For 8 crystals of three elements, the elastic constant C13, Young's modulus and Fermi velocity given here were computed with PBEsol, using the unnamed code.

```
crystal           C13 (GPa)  Young's modulus (GPa)  mean Fermi velocity (×10⁵ m/s)
NiPdSn2 (P-3m1)          97                    116                             7.5
TiAlIr (I4mm)           152                    209                             2.4
AlRuN2 (P-4m2)          217                    195                             2.5
TaCuIr2 (P4/mmm)        241                    341                             5.6
Ti2CuAg (P4mm)          118                    161                             3.9
TaNbW2 (P4/mmm)         186                    227                             7.1
Sc2ZnGa (P4/mmm)         72                    122                             3.4
Pt2RhIr (P3m1)          211                    294                             3.5
```

The Young's modulus ranges from 116 GPa for NiPdSn2 to 341 GPa for TaCuIr2. There is a broad tendency for the elastic constant C13 to follow the Young's modulus, so that a higher Young's modulus mostly comes with a higher elastic constant C13. Among the crystals that break the pattern are TaNbW2 and AlRuN2, where a higher Young's modulus for TaNbW2 (227 GPa against 195 GPa) goes with a lower elastic constant C13 (186 GPa against 217 GPa). Separating out the 3 crystals that contain iridium gives a mean Young's modulus of 281 GPa for that group and 164 GPa for the remainder.